**Outward shift of the neighbours and maximum gap near the Fermi level of point defects in crystals that contain germanium**

For 9 point defects in crystals that contain germanium I calculated the outward shift of the neighbours and maximum gap near the Fermi level with r2SCAN, using VASP, and collected the results below.

```
crystal    crystal structure                                             defect  mean outward shift of neighbours (Å)  max. gap near the Fermi level (eV)
HfGeO4                P6_3mc                Ge-on-Hf antisite, cell of 36 atoms                                 -0.18                               4.676
Si5GeN8                   Cc          N vacancy (site 4 of 8), cell of 27 atoms                                 -0.07                               1.870
GeO2                P4_2/mnm                        O vacancy, cell of 23 atoms                                 -0.06                               1.771
Si3GeO8                 Cmmm  Ge-on-Si antisite (site 2 of 2), cell of 24 atoms                                  0.06                               4.733
Ge3SnO8                   P2          O vacancy (site 3 of 4), cell of 23 atoms                                 -0.07                               1.858
Ge3N4                   P31c         Ge vacancy (site 2 of 2), cell of 27 atoms                                  0.06                               0.862
Si2GeN4               P2_1/m  Ge-on-Si antisite (site 1 of 2), cell of 28 atoms                                  0.08                               4.216
SiGeSn2O8                I-4         O vacancy (next to 1 Ge), cell of 23 atoms                                 -0.27                               1.764
Si5GeSn2                Cmm2                Sn-on-Ge antisite, cell of 32 atoms                                  0.13                               0.315
```

The Sn-on-Ge antisite in Si5GeSn2 has the largest outward shift of the neighbours in the table at 0.13 Å, and the O vacancy in SiGeSn2O8 the smallest at -0.27 Å. Maximum gap near the Fermi level and outward shift of the neighbours show no clear connection in this set of crystals. Mean outward shift of the neighbours: -0.10 Å for the 5 crystals that contain oxygen, 0.05 Å for all others.